Calculated values of gap between filled and empty levels and maximum atomic spin moment are given below for 6 point defects in crystals that contain silicon. All calculations were performed with r2SCAN+rVV10 in VASP.

```
crystal       crystal structure                        defect  gap between filled and empty levels (eV)  max. spin moment of an atom (μB)
CuSiO3                     Pmma                      12.5% Sn                                      1.11                              0.69
NaLiSi2Ge2N6                 Cm                       16.7% C                                      1.11                              0.39
La2SiO5                  P2_1/c    Sb-doped, cell of 32 atoms                                      1.06                              0.24
SiSe2                      Ibam    Fe-doped, cell of 36 atoms                                      0.34                              3.26
GeSiC2                    P-6m2  Ge vacancy, cell of 35 atoms                                      0.00                              0.57
ZnSiN2                   Pna2_1                        25% Ga                                      0.00                              0.15
```

In these data, the gap between filled and empty levels gives no clear indication of the maximum atomic spin moment.